### Table of transverse speed of sound and Young's modulus for crystals of four elements

I ran MACE-MPA-0 calculations in MACE 0.3.16 for 9 crystals of four elements, and the table gives the transverse speed of sound and Young's modulus that came out of them. The column for mean atomic mass needs no calculation. It follows from the formula of each crystal.

```
crystal	structure	mean atomic mass (u)	transverse speed of sound (km/s)	Young's modulus (GPa)
Ge4Te2SeS	P2/m	82.1	2.4	81.96
LiSnNO	Pca2_1	38.9	2.8	91.56
HfV2NiSi4	Pm	56.4	2.6	126.53
YSc2BiO6	P-3m1	48.4	3.2	146.88
BaCaRu2O6	Fm-3m	47.6	3.0	152.03
SrHf2PbO6	Fm-3m	74.8	3.3	234.77
Fe4NiPtIr2	C2/m	107.7	2.6	241.72
Zn4SiGe3O12	R3	35.0	4.1	256.89
ZrHf2VN4	Cmmm	69.4	3.4	306.59
```

Crystals with a higher Young's modulus mostly have a higher transverse speed of sound as well. Compare Fe4NiPtIr2 with YSc2BiO6. Although Fe4NiPtIr2 has the higher Young's modulus, 241.72 GPa against 146.88 GPa, its transverse speed of sound of 2.6 km/s is lower than that of YSc2BiO6, 3.2 km/s. The mean transverse speed of sound is 3.3 km/s for the 5 crystals that contain oxygen and 2.8 km/s for all other crystals here. Of all the crystals here, Zn4SiGe3O12 has the highest transverse speed of sound (4.1 km/s), while Ge4Te2SeS has the lowest (2.4 km/s).